For 7 crystals that contain antimony, the table gives the density of states near the Fermi level and maximum atomic spin moment as calculated with PBEsol+SOC. The calculations were run in VASP 6.6.1. The structures used here come from an earlier relaxation with PBEsol, not with the method used for these values. I added the mean atomic mass for comparison. It comes from the formula, not from the calculations.

| crystal | DOS within 0.2 eV of the Fermi level (states/eV per atom) | max. spin moment of an atom (μB) | mean atomic mass (u) |
|---|---|---|---|
| CsFeSb (P4/nmm) | 1.19 | 2.2 | 103.5 |
| CsVSb (P4/nmm) | 1.11 | 0.7 | 101.9 |
| FeNiSb (P-62m) | 0.91 | 2.1 | 78.8 |
| CoSb (P6/mmm) | 0.76 | 0.3 | 90.3 |
| RbMnSb (P4/nmm) | 0.72 | 3.8 | 87.4 |
| Gd4BiSbN4 (P4/mmm) | 0.57 | 6.6 | 101.6 |
| Gd4BiSbO4 (P4/mmm) | 0.15 | 6.7 | 102.4 |

Looking down the columns, the crystals with the larger maximum atomic spin moment usually have the lower density of states near the Fermi level. This does not hold for CsFeSb and CoSb. Although CsFeSb has a larger maximum atomic spin moment, 2.2 μB against 0.3 μB, its density of states near the Fermi level of 1.19 states/eV per atom is higher than the 0.76 states/eV per atom of CoSb. The maximum atomic spin moment is almost the same for Gd4BiSbN4 and Gd4BiSbO4, 6.6 μB and 6.7 μB, while the density of states near the Fermi level differs clearly, 0.57 states/eV per atom against 0.15 states/eV per atom. Of all the crystals here, Gd4BiSbO4 has the largest maximum atomic spin moment (6.7 μB), while CoSb has the smallest (0.3 μB).